# Elastic constant C33, formation energy, elastic constant C12 and elastic constant C44 of crystals that contain barium, calculated values

The following table gives elastic constant C33, formation energy, elastic constant C12 and elastic constant C44 for 14 crystals that contain barium. The values were obtained from PET-MAD-S 1.6 calculations performed with UPET.

| crystal | C33 (GPa) | formation energy (eV/atom) | C12 (GPa) | C44 (GPa) |
|---|---|---|---|---|
| BaPd2SeC (P4mm) | 60.4 | −0.272 | 103.00 | 15.45 |
| BaHgF4 (R-3m) | 104.5 | −2.884 | 72.80 | 24.85 |
| BaMgCl2F2 (R-3m) | 8.0 | −2.754 | 49.87 | 6.50 |
| BaAl4Si3 (P4/mmm) | 67.3 | −0.145 | 44.17 | 19.86 |
| BaAs (P-6m2) | 53.5 | −1.284 | 37.57 | 17.23 |
| BaPbCl2F2 (R-3m) | 39.1 | −2.560 | 37.56 | 11.55 |
| BaAgAs (P6_3/mmc) | 76.2 | −0.957 | 32.85 | 29.19 |
| BaSrHgAs2 (P3m1) | 50.2 | −0.950 | 32.81 | 22.66 |
| BaIn2P2 (P6_3/mmc) | 100.7 | −0.776 | 29.25 | 30.83 |
| BaSrMg4P4 (P-3m1) | 103.1 | −1.152 | 26.61 | 46.69 |
| BaSrMg4As4 (P-3m1) | 89.0 | −1.165 | 23.62 | 39.75 |
| BaPH (R3m) | 51.5 | −0.910 | 22.94 | 29.17 |
| KBaI3 (P4/mbm) | 38.8 | −1.981 | 15.33 | 2.69 |
| BaLiBi (P-6m2) | 51.4 | −0.987 | 11.68 | 16.00 |

Among the crystals listed, BaSrMg4P4 has the highest elastic constant C44 (46.69 GPa) and KBaI3 the lowest (2.69 GPa). As a rule, though not without exception, the crystals with a higher elastic constant C44 also show a higher elastic constant C33.

The tendency does not hold for BaSrHgAs2 compared with BaPd2SeC. Although the elastic constant C44 of BaSrHgAs2 is higher, 22.66 GPa as opposed to 15.45 GPa, its elastic constant C33 of 50.2 GPa is lower than the 60.4 GPa of BaPd2SeC. A further exception concerns BaSrMg4As4 and BaHgF4. BaSrMg4As4 has the higher elastic constant C44 (39.75 GPa against 24.85 GPa), yet its elastic constant C33 (89.0 GPa) is lower than that of BaHgF4 (104.5 GPa). A mean elastic constant C44 of 36.37 GPa is found for the 3 entries that contain strontium, as against 18.48 GPa for the others.